We calculate the formation energy, refractive index at 193 nm, refractive index at 589 nm and extinction coefficient at 193 nm of 6 crystals of space group P4/mmm with rMS-RPBEl, using VASP 6.6.1, and collect the results in the table below.

| crystal | formation energy (eV/atom) | refractive index at 193 nm | refractive index at 589 nm | extinction coefficient at 193 nm |
|---|---|---|---|---|
| TaRuPb2O6 | -1.41 | 2.1 | 3.17 | 1.70 |
| TaFePb2O6 | -1.57 | 2.0 | 3.05 | 1.90 |
| TaAlPb2O6 | -2.00 | 2.0 | 2.73 | 2.08 |
| RuSi2 | -0.42 | 2.7 | 3.63 | 2.87 |
| FeRuSi4 | -0.35 | 2.5 | 3.94 | 2.99 |
| FeSi2 | -0.35 | 2.4 | 4.14 | 3.33 |

Split the table into the 3 crystals that contain lead and the rest. The mean formation energy is -1.66 eV/atom in the first group and -0.37 eV/atom in the second. As the refractive index at 589 nm rises, the formation energy tends to rise too.